## Computed mean nearest-neighbour distance and density of states near the Fermi level of crystals that contain germanium

This entry collects mean nearest-neighbour distance and density of states near the Fermi level of 19 crystals that contain germanium, each obtained with LDA in the unnamed code.

| crystal | structure | mean nearest-neighbour distance (Å) | DOS within 0.2 eV of the Fermi level (states/eV per atom) |
|---|---|---|---|
| GeSeS | P2/m | 2.450 | 0.17 |
| PdGe | NiAs type | 2.537 | 0.51 |
| Ag2GePbO4 | P-3m1 | 2.068 | 0.37 |
| BaGe | NiAs type | 3.344 | 0.97 |
| Co3Si4Ge | R3 | 2.329 | 0.62 |
| Ni4Si3Ge | Pm | 2.255 | 0.27 |
| Si5Ge2C3 | Imm2 | 2.008 | 0.19 |
| Ni2SiGe | P2_1 | 2.338 | 0.35 |
| Nb4GeC3 | P-43m | 2.132 | 0.47 |
| Ta4Ge3C | P-43m | 2.201 | 0.56 |
| Si4GeC3 | Amm2 | 1.939 | 0.11 |
| Hf3Ge2Sn2C3 | R3m | 2.281 | 0.30 |
| Si3GeC2 | I-4m2 | 2.000 | 0.16 |
| PdGeAs | half-Heusler | 2.589 | 0.53 |
| NbMnGe | P-62m | 2.457 | 0.76 |
| CoGe | C2/m | 2.342 | 0.53 |
| Co2Pd2SiGe | P-6m2 | 2.409 | 0.70 |
| In2CdGeO6 | P-6m2 | 1.973 | 0.09 |
| CoGe | NiAs type | 2.348 | 0.53 |

BaGe has the largest mean nearest-neighbour distance in the table (3.344 Å), and Si4GeC3 has the smallest mean nearest-neighbour distance (1.939 Å). The mean nearest-neighbour distance tends to follow the density of states near the Fermi level: a higher density of states near the Fermi level usually comes with a larger mean nearest-neighbour distance. Ta4Ge3C and GeSeS go against this tendency: Ta4Ge3C has the higher density of states near the Fermi level (0.56 states/eV per atom against 0.17 states/eV per atom), yet its mean nearest-neighbour distance is smaller (2.201 Å against 2.450 Å). Calculations of this kind do not show whether all of these crystals can be made. Some of them exist only on paper.